## Crystals that contain lead, calculated minimum direct gap and formation energy

For 16 crystals that contain lead, we calculated the minimum direct gap and formation energy with r2SCAN, using VASP 6.6.1. The results are collected in the table below. The column with the mean atomic mass needs no calculation, since the formula fixes it.

```
crystal               minimum direct gap (eV)  mean atomic mass (u)  formation energy (eV/atom)
HfTi2Pb3O9 (P4/mmm)                      1.96                 69.32                       -2.66
Ti2SiPbO6 (P4mm)                         1.13                 42.70                       -2.49
K4PbTe3 (I4/mcm)                         1.38                 93.30                       -0.96
Si14GePb (P-4m2)                         0.20                 42.06                        0.09
ZnWPb2O6 (Fm-3m)                         3.18                 75.96                       -1.79
BeHg2PbTe4 (R3m)                         0.56                140.97                       -0.19
HgPb2Te2S (P3m1)                         0.81                150.38                       -0.29
Pb4Te2SeS (Pm)                           0.40                149.38                       -0.52
ZrTiPb2O6 (I4/m)                         2.66                 64.95                       -2.65
TiSnPb2O6 (R3m)                          3.13                 67.70                       -2.09
SnPb2Te2Se (Imm2)                        0.44                144.55                       -0.47
HfPbO3 (P4mm)                            3.08                 86.74                       -2.88
SrSn2PbO6 (Fm-3m)                        2.20                 62.82                       -2.03
Pb4Te3S (C2/m)                           1.02                155.46                       -0.53
HfTiPb2O6 (Fm-3m)                        2.95                 73.68                       -2.71
Sr2MgPb2O7 (P-42_1m)                     1.79                 60.49                       -1.97
```

As a rule, the formation energy tends to be lower where the minimum direct gap is larger. Against the tendency, the formation energy of ZnWPb2O6 is higher than that of HfTi2Pb3O9 (-1.79 eV/atom against -2.66 eV/atom), even though ZnWPb2O6 has the larger minimum direct gap (3.18 eV against 1.96 eV). For the 9 entries that contain oxygen, the minimum direct gap averages 2.45 eV. The remaining entries average 0.69 eV.